# Table of maximum atomic spin moment and maximum gap near the Fermi level for point defects in crystals that contain tellurium

The table lists maximum atomic spin moment and maximum gap near the Fermi level for 6 point defects in crystals that contain tellurium, calculated with LDA in SIESTA 5.4.2. These calculations use structures relaxed with PBEsol.

\begin{tabular}{lrrrr}
\hline
crystal & crystal structure & defect & max. spin moment of an atom (μB) & max. gap near the Fermi level (eV) \\
\hline
Zn4Te3Se & P-4m2 & Zn vacancy (next to 4 Te), cell of 31 atoms & 0.0 & 1.11 \\
WTeSe & – & W-on-Te antisite, sheet, cell of 36 atoms & 1.0 & 0.90 \\
CrGeTe3 & – & Te-on-Cr antisite, sheet, cell of 30 atoms & 2.9 & 0.43 \\
GeSb2Te4 & – & Ge vacancy, sheet, cell of 27 atoms & 0.0 & 0.36 \\
MnCdTe2 & Cm & Te interstitial, cell of 33 atoms & 4.4 & 0.29 \\
MnZnAl4Te8 & C2 & Al interstitial, cell of 29 atoms & 4.3 & 0.27 \\
\hline
\end{tabular}

Where the maximum gap near the Fermi level is larger, the maximum atomic spin moment is usually smaller. This does not hold for the W-on-Te antisite in WTeSe and the Ge vacancy in GeSb2Te4. Although the W-on-Te antisite in WTeSe has the larger maximum gap near the Fermi level (0.90 eV against 0.36 eV), its maximum atomic spin moment of 1.0 μB is larger than the 0.0 μB of the Ge vacancy in GeSb2Te4.